We calculated the formation energy, volume per atom, density of states near the Fermi level and density of 10 crystals that contain indium with PBEsol, using SIESTA, and collect the results here.

| crystal | formation energy (eV/atom) | volume per atom (Å³) | DOS within 0.2 eV of the Fermi level (states/eV per atom) | density (g/cm³) |
|---|---|---|---|---|
| HfInAu2 (Heusler) | -0.4286 | 18.620 | 0.31 | 15.32 |
| InNiCuAg (F-43m) | 0.0724 | 14.811 | 0.44 | 9.67 |
| In4Ni3 (I4/mmm) | 0.0250 | 16.282 | 0.51 | 9.26 |
| InCu2Sn (Cmmm) | 0.2037 | 17.624 | 0.34 | 8.49 |
| In3Cu4Sn (Pmm2) | 0.0620 | 17.620 | 0.31 | 8.45 |
| In3Cu2 (C2/m) | 0.1825 | 18.918 | 0.35 | 8.28 |
| In4Sb3N (Cm) | 0.0623 | 29.278 | 0.20 | 5.95 |
| InS (NiAs type) | -0.4640 | 22.195 | 0.33 | 5.49 |
| Al2InAs2N (Imm2) | -0.3566 | 19.851 | 0.06 | 4.64 |
| Ca2VInO6 (P4/mmm) | -2.4057 | 12.375 | 0.07 | 4.59 |

The density is highest for HfInAu2, with 15.32 g/cm³, and lowest for Ca2VInO6, with 4.59 g/cm³. On the whole, a higher density of states near the Fermi level goes with a higher density, but not in every case. The trend does not hold for In3Cu2 and HfInAu2. With 0.35 states/eV per atom against 0.31 states/eV per atom, In3Cu2 has the higher density of states near the Fermi level, and still its density, at 8.28 g/cm³, is lower than that of HfInAu2, at 15.32 g/cm³.